## Calculated maximum zone-centre phonon frequency without LO shift and volume per atom of crystals of space group P3m1

The table lists maximum zone-centre phonon frequency without LO shift and volume per atom for 15 crystals of space group P3m1. All values were obtained from PBE+D3(BJ) calculations in CP2K.

```
crystal,"max. phonon at Γ, no LO shift (cm⁻¹)",volume per atom (Å³)
GaInP2,357.8,23.054
GaIn2Sb3,221.4,33.386
GaInN2,643.0,13.768
AlIn2Sb3,309.0,33.213
CdHgS2,286.5,25.914
In4Se3S,261.8,28.887
In2CS,522.3,21.082
In4Sb3P,291.2,32.884
Al2InAs3,370.2,24.768
Cd2TeS,256.9,29.816
Ge3C,637.2,17.501
GaInSb2,222.0,32.252
GaAlP2,445.6,20.327
InBSbN,842.9,17.491
InAlN2,712.2,13.066
```

Among all entries, GaIn2Sb3 has the largest volume per atom at 33.386 Å³, while InAlN2 has the smallest at 13.066 Å³. In general, volume per atom falls as maximum zone-centre phonon frequency without LO shift rises in this set. Compared with In4Se3S, AlIn2Sb3 has a higher maximum zone-centre phonon frequency without LO shift (309.0 cm⁻¹ versus 261.8 cm⁻¹) and yet a larger volume per atom (33.213 Å³ versus 28.887 Å³). In4Sb3P and Cd2TeS also deviate from this trend. Although In4Sb3P has the higher maximum zone-centre phonon frequency without LO shift (291.2 cm⁻¹ against 256.9 cm⁻¹ for Cd2TeS), its volume per atom is larger, at 32.884 Å³ compared with 29.816 Å³. Among the 3 crystals that contain nitrogen, the mean volume per atom is 14.775 Å³. For all others it is 26.924 Å³.